# Computed minimum direct gap and electron affinity of selected films with (11-20) faces

Using VASP 6.6.1 with PBEsol, the minimum direct gap and electron affinity of 11 films with (11-20) faces were calculated, and they are listed in the following table.

| crystal | crystal structure | film | minimum direct gap (eV) | electron affinity (eV) |
|---|---|---|---|---|
| AlInSbAs(11-20) | P3m1 | 17.3 Å | 0.56 | 4.276 |
| Ge2SnTe2Se(11-20) | P3m1 | 8.4 Å | 0.68 | 4.109 |
| Cd2AsCl(11-20) | P3m1 | 8.8 Å | 0.69 | 4.499 |
| AlIn4P5(11-20) | R3m | 6.1 Å | 0.74 | 4.761 |
| Ga2PN(11-20) | R3m | 7.0 Å | 1.06 | 4.304 |
| InAs(11-20) | wurtzite | 6.4 Å | 1.20 | 4.255 |
| Al2GaInP4(11-20) | R3m | 9.8 Å | 1.25 | 4.536 |
| Ba2SO(11-20) | R-3m | 6.2 Å | 1.72 | 1.993 |
| SiC(11-20) | wurtzite | 9.2 Å, H-capped | 2.68 | 2.399 |
| CsBiF6(11-20) | – | 8 Å, F at the surface | 3.34 | 6.324 |
| CsBrF6(11-20) | R-3 | 8.0 Å | 3.95 | 4.439 |

For these crystals, knowing the electron affinity says little about the minimum direct gap. The electron affinity is almost equal for Cd2AsCl(11-20) and CsBrF6(11-20), at 4.499 eV and 4.439 eV, while the minimum direct gap differs clearly, at 0.69 eV and 3.95 eV. The minimum direct gap ranges from 0.56 eV for AlInSbAs(11-20) to 3.95 eV for CsBrF6(11-20). The 3 crystals that contain arsenic have a mean minimum direct gap of 0.82 eV, while the others have one of 1.93 eV.